### Calculated net spin moments per atom of crystals of three elements

We calculate the net spin moments per atom of 8 crystals of three elements. We use HSE03 and run the calculations in the unnamed plane-wave code. The table below shows the results. Before these calculations we relax all structures with PBEsol. The formula fixes the mean atomic mass. The calculations do not produce it.

| crystal | structure | net moment per atom (μB) | mean atomic mass (u) |
|---|---|---|---|
| DyNiSb | half-Heusler | 1.7 | 114 |
| MgNiO2 | R-3m | 0.5 | 29 |
| VBO3 | R-3c | 0.4 | 22 |
| NbV3O8 | Cmmm | 0.3 | 31 |
| Nb4CrN5 | I4/mmm | 0.3 | 49 |
| TiV3O8 | Cmmm | 0.2 | 27 |
| GaCo3Ge2 | P6/mmm | 0.2 | 65 |
| BaVS3 | P6_3/mmc | 0.2 | 57 |

Compare the mean atomic mass with the net spin moment per atom. No clear trend links them in this set.